We calculated the change in volume per atom, distance to the site's neighbours and substitution energy of 16 germanium-doped crystals with MACE-MPA-0, using MACE 0.3.16, and list them in the table.

| crystal | crystal structure | defect | change in volume (%) | mean distance to neighbours (Å) | substitution energy (eV) |
|---|---|---|---|---|---|
| BN | wurtzite | Ge-doped, cell of 36 atoms | 4.248 | 1.76 | 7.2 |
| AlBO3 | R-3c | Ge-doped, cell of 40 atoms | 1.172 | 1.77 | 4.0 |
| LaTaSi2O8 | I-4m2 | Ge-doped, cell of 36 atoms | 1.132 | 1.79 | 3.2 |
| Sc4GaN5 | R-3m | Ge-doped, cell of 40 atoms | -0.120 | 2.12 | 1.0 |
| MgAl2S4 | Pnma | Ge-doped, cell of 28 atoms | 0.013 | 2.27 | 2.5 |
| ZrO2 | P2_1/c | Ge-doped, cell of 24 atoms | 1.965 | 2.36 | 8.9 |
| Al2Ga3P5 | R3m | Ge-doped, cell of 30 atoms | 1.102 | 2.43 | 1.5 |
| AlGaAsP | R3m | Ge-doped, cell of 28 atoms | -0.309 | 2.44 | 1.1 |
| ZrTa4C5 | I4/m | Ge-doped, cell of 30 atoms | 3.369 | 2.46 | 3.6 |
| Al4GaAs4P | R3m | Ge-doped, cell of 40 atoms | 0.275 | 2.46 | 1.2 |
| BaTiO3 | R3m | Ge-doped, cell of 35 atoms | 7.290 | 2.46 | 8.5 |
| Ti2GaAs3 | P-6m2 | Ge-doped, cell of 24 atoms | -1.896 | 2.61 | 0.4 |
| Pt2MoSi3 | Pmc2_1 | Ge-doped, cell of 24 atoms | 0.943 | 2.63 | 0.6 |
| SnS2 | Fd-3m | Ge-doped, cell of 24 atoms | 1.091 | 2.81 | 2.1 |
| Ti2SnC | P6_3/mmc | Ge-doped, +1.6% biaxial strain in the (0001) plane, cell of 32 atoms | -0.749 | 3.05 | -0.2 |
| Zr3Sn | Pm-3n | Ge-doped, cell of 32 atoms | -1.037 | 3.07 | 0.0 |

Of the crystals in the table, Ge-doped BaTiO3 has the largest change in volume per atom, at 7.290 %, while Ge-doped Ti2GaAs3 has the smallest, at -1.896 %. The change in volume per atom and the substitution energy largely go together: a larger change in volume per atom usually comes with a higher substitution energy. Not every pair fits, however. Compared with Ge-doped ZrO2, Ge-doped BN has the larger change in volume per atom, 4.248 % against 1.965 %, and still its substitution energy of 7.2 eV is lower than the 8.9 eV of Ge-doped ZrO2. If we separate the 4 crystals that contain oxygen from the rest, their mean change in volume per atom is 2.890 %, compared with 0.578 % for the rest. Each defect is neutral, and its energy assumes that atoms are exchanged with the pure elements.